Mean nearest-neighbour distance and density of states at the Fermi level of sheets that contain sulfur

Table of mean nearest-neighbour distance and density of states at the Fermi level, calculated with PBE+D3(BJ) in VASP 6.6.1, covering 8 sheets that contain sulfur.

```
crystal             form  mean nearest-neighbour distance (Å)  DOS at the Fermi level (states/eV per atom)
ScSbTe2S        3 layers                                2.823                                        0.228
GaTlTeS         2 layers                                2.604                                        0.239
NbSeS           2 layers                                2.510                                        0.978
TiSnSe2S2       3 layers                                2.505                                        0.211
NbPt2Se3S3  single layer                                2.468                                        0.359
TiSeS           4 layers                                2.468                                        0.206
TaS2            2 layers                                2.468                                        0.474
CdSiS3          2 layers                                2.418                                        0.314
```

The mean nearest-neighbour distance does not follow the density of states at the Fermi level in any obvious way across these crystals. Of all entries, NbSeS shows the highest density of states at the Fermi level (0.978 states/eV per atom) and TiSeS the lowest (0.206 states/eV per atom).